This table covers 9 point defects in crystals that contain molybdenum. The distance to the site's neighbours, density of states near the Fermi level and change in volume per atom shown for each were computed with PBEsol, and the runs were done in VASP.

```
crystal    crystal structure                      defect  mean distance to neighbours (Å)  DOS within 0.4 eV of the Fermi level (states/eV per atom)  change in volume (%)
MoAs2                   C2/m                    16.7% Ta                             2.81                                                      0.403                 1.182
WMoSb2P2                  Cm                    12.5% Te                             2.71                                                      0.314                 0.265
W3MoSi8                 P2/m                    12.5% As                             2.65                                                      0.212                 2.001
Ti3Ga4Mo3               Amm2                      25% Si                             2.54                                                      0.455                -1.475
Al2Mo3C               P4_132  Si-doped, cell of 24 atoms                             2.40                                                      0.629                 4.765
MoN                   P6_3mc                    12.5% Sn                             2.29                                                      0.488                 3.753
WMo3N4                 P-3m1  Ru-doped, cell of 32 atoms                             2.22                                                      0.426                -0.081
MoB2                    R-3m   O-doped, cell of 24 atoms                             2.12                                                      0.322                 1.051
Re3MoO12                Pmmm  Ta-doped, cell of 32 atoms                             1.95                                                      0.168                 1.441
```

Sorting the crystals by density of states near the Fermi level does not put them in any recognizable order of change in volume per atom. The density of states near the Fermi level spans from 0.168 states/eV per atom for Ta-doped Re3MoO12 to 0.629 states/eV per atom for Si-doped Al2Mo3C.